In the table, 10 crystals that contain ruthenium are listed together with their longitudinal speed of sound and transverse speed of sound, obtained from PET-OMAD-S calculations performed in UPET.

\begin{tabular}{lrr}
\hline
crystal & longitudinal speed of sound (km/s) & transverse speed of sound (km/s) \\
\hline
Ta5NbRu6 (C2/m) & 4.9 & 2.27 \\
PtRuW2 (Pmm2) & 5.1 & 2.70 \\
RuSe2 (Pnnm) & 5.4 & 3.11 \\
LaRu3SiGe (P6\_3/mmc) & 5.5 & 2.89 \\
RuWN2 (R-3m) & 5.8 & 2.47 \\
TaAlRu2 (Heusler) & 5.9 & 3.35 \\
TiTaAl2Ru4 (R-3m) & 6.0 & 3.34 \\
Ru2SiGe (P3m1) & 6.1 & 3.17 \\
Al6CuRu5 (Cmmm) & 6.4 & 3.62 \\
Al3NiRhRu (P4mm) & 6.5 & 3.67 \\
\hline
\end{tabular}

The transverse speeds of sound range from 2.27 km/s for Ta5NbRu6 to 3.67 km/s for Al3NiRhRu. A broad positive relation between longitudinal speed of sound and transverse speed of sound is observed: a higher longitudinal speed of sound mostly goes with a higher transverse speed of sound. A counterexample is RuWN2, whose longitudinal speed of sound (5.8 km/s) is higher than that of RuSe2 (5.4 km/s) but whose transverse speed of sound (2.47 km/s) is lower than the value for RuSe2 (3.11 km/s). The mean transverse speed of sound is 3.50 km/s among the 4 crystals that contain aluminium and 2.77 km/s among those that do not.